### Crystals of space group R-3m: formation energies

Using rVV10 in Quantum ESPRESSO, formation energies were calculated for 7 crystals of space group R-3m, and the table gives the results. The mean atomic mass needs no calculation of the crystal, since the formula fixes it.

| crystal | mean atomic mass (u) | formation energy (eV/atom) |
|---|---|---|
| ScInN2 | 47 | -0.8815 |
| Zr2HC | 49 | -0.6878 |
| Sc2GeTe2Se2 | 82 | -0.3113 |
| SnSb2Te4 | 125 | -0.1752 |
| Ge4Te3Se | 94 | -0.1236 |
| GeBi2Te2Se2 | 129 | -0.0732 |
| ZrAg | 100 | 0.0903 |

At the top of the range, ZrAg reaches a formation energy of 0.0903 eV/atom. At the bottom stands ScInN2 with -0.8815 eV/atom. A tendency is clear: where the mean atomic mass is higher, the formation energy is mostly higher too. Compare SnSb2Te4 with Ge4Te3Se: SnSb2Te4 has the higher mean atomic mass, 125 u against 94 u, and still its formation energy (-0.1752 eV/atom) is lower than that of Ge4Te3Se (-0.1236 eV/atom). On average, the formation energy is -0.1708 eV/atom for the 4 crystals that contain tellurium and -0.4930 eV/atom for the others.